# Crystals of space group Cmmm that contain sulfur: calculated mean nearest-neighbour distance and Young's modulus

This table collects our MACE-MPA-0 results for the mean nearest-neighbour distance and Young's modulus of 6 crystals of space group Cmmm that contain sulfur. We run all calculations in MACE 0.3.16.

\begin{tabular}{lrr}
\hline
crystal & mean nearest-neighbour distance (Å) & Young's modulus (GPa) \\
\hline
Re2SO9 & 1.7934 & 257 \\
ZrTiS2O2 & 2.1998 & 122 \\
Bi4TeSO4 & 2.5349 & 57 \\
Mg6ZnCdS8 & 2.5907 & 105 \\
Ca8Bi4SO & 2.7576 & 67 \\
SnPb5Se2S4 & 2.9929 & 56 \\
\hline
\end{tabular}

SnPb5Se2S4 has the largest mean nearest-neighbour distance in the table, 2.9929 Å, and Re2SO9 has the smallest mean nearest-neighbour distance, 1.7934 Å. Sorting the rows by Young's modulus shows that the mean nearest-neighbour distance mostly drops along the way, so a higher Young's modulus tends to mean a smaller mean nearest-neighbour distance. The tendency does not hold for Mg6ZnCdS8 and Bi4TeSO4. Although Mg6ZnCdS8 has the higher Young's modulus of the two, 105 GPa against 57 GPa, its mean nearest-neighbour distance of 2.5907 Å is larger than the 2.5349 Å of Bi4TeSO4.